## Crystals that contain manganese: calculated Young's modulus and maximum atomic spin moment

This section collects the Young's modulus and maximum atomic spin moment of 9 crystals that contain manganese. Every value was obtained from rVV10 calculations carried out in the unnamed code.

| crystal | Young's modulus (GPa) | max. spin moment of an atom (μB) |
|---|---|---|
| MnCl2 (CdI2 type) | 32 | 4.37 |
| MnBr2 (R-3m) | 28 | 4.38 |
| MnGa2S4 (P-3m1) | 53 | 4.27 |
| MnFePBr (Pmm2) | 56 | 2.36 |
| MnZnCl4 (C2/m) | 32 | 4.35 |
| MnGeTe3 (R-3) | 37 | 3.59 |
| MnNiBr2Cl2 (C2/m) | 31 | 4.33 |
| MnZnBr2Cl2 (C2/m) | 28 | 4.32 |
| MgMnBr2Cl2 (C2/m) | 28 | 4.35 |

Separating the table into the 5 crystals that contain chlorine and the rest gives mean values of the Young's modulus of 30 GPa and 44 GPa respectively. Sorting the crystals by Young's modulus reveals a general tendency for the maximum atomic spin moment to be smaller where the Young's modulus is higher. The trend does not hold for every pair. For MnCl2 the Young's modulus is 32 GPa, higher than the 28 GPa of MnZnBr2Cl2, but the maximum atomic spin moment of MnCl2 is 4.37 μB, which is larger than the 4.32 μB found for MnZnBr2Cl2.